## Results for crystals of three elements: volume per atom and formation energy

I have now computed volume per atom and formation energy for 11 crystals of three elements with PBE+D3(BJ), running VASP 6.6.1, and the results are collected in the following table. I list the mean atomic mass for reference. It comes from the chemical formula, not from the calculations.

| crystal | volume per atom (Å³) | formation energy (eV/atom) | mean atomic mass (u) |
|---|---|---|---|
| BeSO4 (F-43m) | 14.8 | -1.8061 | 17.5 |
| InAuH4 (Cmmm) | 11.7 | 0.3283 | 52.6 |
| Zn2PBr (P3m1) | 23.4 | -0.4011 | 60.4 |
| MgSn7O8 (I4mm) | 17.4 | -1.4895 | 61.5 |
| NaBiS2 (Fdd2) | 22.7 | -0.8661 | 74.0 |
| VSnSe4 (P-3m1) | 22.4 | -0.4385 | 80.9 |
| TaSn3Se8 (P2/m) | 25.0 | -0.4412 | 97.4 |
| Sb2TeSe2 (R3m) | 27.9 | -0.2336 | 105.8 |
| TiSnTe4 (P-3m1) | 27.9 | -0.3675 | 112.8 |
| TiSn3Te8 (P-3m1) | 29.1 | -0.2355 | 118.7 |
| Hf2TeSe3 (Cm) | 25.5 | -1.1993 | 120.2 |

Broadly, a crystal with a larger volume per atom also has a higher mean atomic mass in these results. The trend fails for Zn2PBr and VSnSe4. Zn2PBr leads in volume per atom, 23.4 Å³ to 22.4 Å³, and yet its mean atomic mass of 60.4 u is lower than the 80.9 u of VSnSe4.